# Crystals that contain oxygen and their transverse speed of sound, longitudinal speed of sound and bulk modulus

Listed here are 6 crystals that contain oxygen with their transverse speed of sound, longitudinal speed of sound and bulk modulus, each obtained from a MACE-MPA-0+D3(BJ) calculation in MACE.

| crystal | structure | transverse speed of sound (km/s) | longitudinal speed of sound (km/s) | bulk modulus (GPa) |
|---|---|---|---|---|
| BaLi2Ta2O7 | I4/mmm | 3.090 | 5.354 | 111.98 |
| HfIn4Si2GeO14 | Cm | 2.835 | 5.518 | 111.93 |
| AlGa2InO6 | Cm | 3.063 | 6.136 | 142.45 |
| LaMg2TaO6 | R-3 | 3.594 | 6.524 | 151.17 |
| MgZn4O5 | C2/m | 3.547 | 6.833 | 184.69 |
| MgZnAl4O8 | F-43m | 5.007 | 9.156 | 203.95 |

Where the bulk modulus is higher, the longitudinal speed of sound is usually higher too. Against this trend, BaLi2Ta2O7 has a higher bulk modulus than HfIn4Si2GeO14 (111.98 GPa and 111.93 GPa), but its longitudinal speed of sound of 5.354 km/s is lower than the 5.518 km/s of HfIn4Si2GeO14. The 3 crystals that contain magnesium have a mean longitudinal speed of sound of 7.504 km/s, and the others one of 5.669 km/s. The highest longitudinal speed of sound in the table belongs to MgZnAl4O8, at 9.156 km/s, and the lowest to BaLi2Ta2O7, at 5.354 km/s.

Some of these crystals exist only on paper, and calculations like these do not tell whether all of them can be made.